Films with (100) faces and their electron affinity, band gap and ionisation energy

We have now calculated the electron affinity, band gap and ionisation energy for 11 films with (100) faces, using PBE in VASP, and the results are collected in the table.

```
crystal	crystal structure	film	electron affinity (eV)	band gap (eV)	ionisation energy (eV)
MgF2(100)	rutile	11.7 Å	3.14	6.373	9.5
HfO2(100)	I4_1/amd	4.0 Å	2.89	4.201	7.1
HfTiO4(100)	Pmma	3.9 Å	4.39	2.724	7.1
ZnSiN2(100)	Pna2_1	10.6 Å	3.55	1.954	5.5
BiSbSe3(100)	Pnma	17.4 Å	4.39	0.932	5.3
RbCuTe(100)	P4/nmm	7.1 Å	2.12	0.885	3.0
AlGa4SbAs4(100)	Imm2	8.3 Å	3.98	0.768	4.7
Mg6SiGe2(100)	Immm	4.5 Å	3.41	0.354	3.8
In3SbAsP(100)	Imm2	6.6 Å	4.41	0.264	4.7
CaMnO3(100)	Pnma	8.0 Å	5.26	0.246	5.5
Sr2NiMoO6(100)	I4/m	11.1 Å	4.80	0.169	5.0
```

The electron affinity is largest for CaMnO3(100) and smallest for RbCuTe(100), with values of 5.26 eV and 2.12 eV. On the whole, the band gap goes down as the electron affinity goes up, although some crystals may not fit the trend. A case that breaks the pattern is HfTiO4(100) next to Mg6SiGe2(100). Its electron affinity is larger, 4.39 eV compared with 3.41 eV, and still its band gap is larger, 2.724 eV compared with 0.354 eV. RbCuTe(100) and MgF2(100) break the tendency too, since MgF2(100) reaches the larger electron affinity (3.14 eV against 2.12 eV) but ends up with the larger band gap (6.373 eV against 0.885 eV).